The maximum zone-centre phonon frequency without LO shift and lattice parameter c given here for 9 crystals of space group I-42d that contain selenium are computed values. They come from MACE-MPA-0 calculations carried out with MACE.

| crystal | max. phonon at Γ, no LO shift (cm⁻¹) | c (Å) |
|---|---|---|
| AlAuSe2 | 322 | 10.98 |
| LiInSe2 | 333 | 11.79 |
| GeSe2 | 251 | 9.69 |
| InAgSe2 | 189 | 11.97 |
| SiSe2 | 378 | 9.19 |
| GaAgSe2 | 215 | 11.09 |
| B2SeC | 753 | 8.47 |
| InCuSe2 | 198 | 11.85 |
| LiGaSe2 | 328 | 11.05 |

Of all crystals listed, InAgSe2 has the largest lattice parameter c (11.97 Å). B2SeC has the smallest lattice parameter c (8.47 Å). The maximum zone-centre phonon frequency without LO shift generally decreases with increasing lattice parameter c. This holds for most, though not necessarily all, of the crystals. Compare LiInSe2 with GeSe2. The lattice parameter c is 11.79 Å for LiInSe2 and 9.69 Å for GeSe2. The maximum zone-centre phonon frequency without LO shift, however, is 333 cm⁻¹ for LiInSe2 and 251 cm⁻¹ for GeSe2, so that of LiInSe2 is higher. Averaged over the 3 crystals that contain indium, the lattice parameter c is 11.87 Å. Averaged over the rest, it is 10.08 Å.